**The mean nearest-neighbour distance and estimated Vickers hardness of crystals of space group Imm2**

In the table I have put together the mean nearest-neighbour distance and estimated Vickers hardness of 8 crystals of space group Imm2. I calculated every value myself in UPET at the PET-OMAD-S level.

| crystal | mean nearest-neighbour distance (Å) | estimated Vickers hardness (GPa) |
|---|---|---|
| B3SbAsP | 2.0612 | 14.4 |
| AlB4As5 | 2.1122 | 12.3 |
| Si4Ge5Sn | 2.4164 | 5.8 |
| Si5Ge7Sn2 | 2.4249 | 5.6 |
| Ga3SbAsP | 2.4532 | 5.3 |
| Al3SbAs2 | 2.4912 | 5.2 |
| SiGe3Sn2 | 2.5191 | 4.3 |
| In3AsP2 | 2.5590 | 4.4 |

Of all the crystals in the table, In3AsP2 has the largest mean nearest-neighbour distance (2.5590 Å) and B3SbAsP the smallest (2.0612 Å). In general I found that a higher estimated Vickers hardness goes together with a smaller mean nearest-neighbour distance, but not in every case. For In3AsP2 and SiGe3Sn2, the relation is reversed. The estimated Vickers hardness of In3AsP2 is higher (4.4 GPa against 4.3 GPa), but its mean nearest-neighbour distance is larger (2.5590 Å against 2.5191 Å).